# Films with (100) faces that contain arsenic: minimum direct gap, surface energy and ionisation energy

None of the numbers in this table were measured. They are the minimum direct gap, surface energy and ionisation energy of 11 films with (100) faces that contain arsenic, computed with PBE in Quantum ESPRESSO.

| crystal | crystal structure | film | minimum direct gap (eV) | surface energy (J/m²) | ionisation energy (eV) |
|---|---|---|---|---|---|
| Al4GaAs2P3(100) | Imm2 | 4.0 Å | 2.13 | 0.62 | 5.8 |
| Al2AsP(100) | P-4m2 | 17.9 Å | 1.38 | 0.80 | 5.4 |
| Al2GaAsN2(100) | P2_1 | 15.5 Å | 1.84 | 0.76 | 5.4 |
| GaIn2As2P(100) | Imm2 | 4.2 Å | 1.69 | 0.39 | 5.2 |
| Al3Ga2As5(100) | I-4m2 | 8.1 Å | 1.44 | 0.66 | 5.2 |
| Ga2In3As4P(100) | Imm2 | 4.2 Å | 1.21 | 0.39 | 5.1 |
| Ga2In3As2P3(100) | Imm2 | 8.3 Å | 1.04 | 0.53 | 5.0 |
| ZnAs(100) | Pbca | 8.6 Å | 0.91 | 0.41 | 5.0 |
| GaIn4As5(100) | Imm2 | 8.6 Å | 0.83 | 0.45 | 4.9 |
| GaInSbAs(100) | Pmm2 | 10.9 Å | 0.43 | 0.38 | 4.5 |
| CdPb2As2(100) | Cmc2_1 | 4.5 Å | 0.98 | 0.26 | 3.9 |

- Crystals with a larger minimum direct gap tend to have a higher ionisation energy as well.
- Compare GaIn2As2P(100) and Al2AsP(100): the minimum direct gap is larger for GaIn2As2P(100) (1.69 eV, against 1.38 eV), while the ionisation energy is lower (5.2 eV, against 5.4 eV).
- The tendency does not hold for CdPb2As2(100) and GaIn4As5(100) either. Here CdPb2As2(100) is the crystal with the larger minimum direct gap, 0.98 eV as opposed to 0.83 eV, while its ionisation energy (3.9 eV) is lower than that of GaIn4As5(100) (4.9 eV).
- The 4 crystals that contain aluminium have a mean minimum direct gap of 1.70 eV, while the rest average 1.01 eV.
- The minimum direct gap ranges from 0.43 eV for GaInSbAs(100) up to 2.13 eV for Al4GaAs2P3(100).